# Crystals of two elements: minimum direct gaps

For 7 crystals of two elements we calculated the minimum direct gaps with rev-vdW-DF2 in CP2K 2026.2, and the results are gathered in the table below. The crystal structures used here had been relaxed beforehand with PBEsol. Unlike the other columns, the mean atomic mass comes straight from the formula rather than from the calculations.

\begin{tabular}{lrrr}
\hline
crystal & structure & minimum direct gap (eV) & mean atomic mass (u) \\
\hline
Si2Ge & P3m1 & 1.059 & 43 \\
Zr3N4 & I-43d & 1.628 & 47 \\
Hf3N4 & I-43d & 1.978 & 84 \\
ScCl3 & P6\_3/m & 3.100 & 38 \\
YCl3 & P6\_3/m & 4.022 & 49 \\
Si3N4 & I-43d & 4.232 & 20 \\
LaCl3 & P6\_3/m & 4.499 & 61 \\
\hline
\end{tabular}

The minimum direct gap does not follow the mean atomic mass in any recognisable pattern across this set. Of all the crystals in the table, LaCl3 has the largest minimum direct gap at 4.499 eV, while Si2Ge has the smallest at 1.059 eV.